### Crystals that contain iridium: shear modulus, formation energy and bulk modulus

Calculations with MACE-MPA-0 in MACE gave the shear modulus, formation energy and bulk modulus listed here. The table holds 11 crystals that contain iridium.

| crystal | structure | shear modulus (GPa) | formation energy (eV/atom) | bulk modulus (GPa) |
|---|---|---|---|---|
| CoIr2Ru | C2/m | 191.71 | 0.04 | 325.13 |
| IrO2 | rutile | 81.32 | -0.94 | 256.05 |
| CuIr | WC type | 91.86 | 0.10 | 244.31 |
| Al3RhIr2 | P-3m1 | 107.32 | -1.01 | 240.09 |
| IrRu3Si4 | Pm | 119.16 | -0.64 | 214.08 |
| HfRh3Ir3As4 | Amm2 | 29.93 | -0.36 | 211.23 |
| FeNi2Ir3Si3 | P3m1 | 38.73 | -0.24 | 201.71 |
| MgGa6Ir6 | P6/mmm | 30.18 | -0.27 | 171.70 |
| PdIrSi2 | P2_1/m | 77.79 | -0.65 | 165.16 |
| YCo3Ir2 | P6/mmm | 71.12 | -0.20 | 161.06 |
| Al8NiAgIr2 | C222 | 44.09 | -0.44 | 134.50 |

There is no clear link between formation energy and shear modulus in these data. CuIr has the highest formation energy, at 0.10 eV/atom. Al3RhIr2 has the lowest, at -1.01 eV/atom.